This table covers 18 crystals of the WC type. It gives their density of states near the Fermi level, Fermi velocity and lattice parameter c, calculated with PBE. The program was VASP.

| crystal | DOS within 0.2 eV of the Fermi level (states/eV per atom) | mean Fermi velocity (×10⁵ m/s) | c (Å) |
|---|---|---|---|
| ErLu | 4.456 | 0.933 | 5.66 |
| AlSb | 0.526 | 12.062 | 5.01 |
| AuPt | 0.544 | 6.730 | 4.85 |
| GeTe | 0.421 | 7.281 | 3.92 |
| TiNi | 1.463 | 1.970 | 4.06 |
| CoRh | 1.121 | 3.548 | 4.20 |
| PbBi | 0.587 | 10.904 | 6.04 |
| AlRu | 0.526 | 6.168 | 3.90 |
| LaTm | 4.576 | 0.885 | 5.98 |
| ScNb | 1.148 | 2.926 | 5.05 |
| AlRh | 0.711 | 4.984 | 3.81 |
| LiHf | 1.063 | 3.683 | 5.45 |
| AlCo | 0.646 | 4.461 | 3.79 |
| MgZn | 0.318 | 11.155 | 4.52 |
| SiC | 0.292 | 10.665 | 2.58 |
| HfGa | 1.054 | 3.931 | 4.62 |
| ZrCu | 0.970 | 3.376 | 4.43 |
| InP | 0.505 | 8.170 | 3.44 |

In most cases a higher density of states near the Fermi level goes with a lower Fermi velocity. This is a tendency, not a law. An exception: AlSb has a higher density of states near the Fermi level than SiC (0.526 states/eV per atom against 0.292 states/eV per atom). Its Fermi velocity is higher all the same (12.062 ×10⁵ m/s against 10.665 ×10⁵ m/s).

The tendency also fails for PbBi compared with GeTe. PbBi has the higher density of states near the Fermi level (0.587 states/eV per atom against 0.421 states/eV per atom). Its Fermi velocity is nevertheless higher (10.904 ×10⁵ m/s against 7.281 ×10⁵ m/s). AlSb has the highest Fermi velocity in the table, 12.062 ×10⁵ m/s. LaTm has the lowest Fermi velocity, 0.885 ×10⁵ m/s.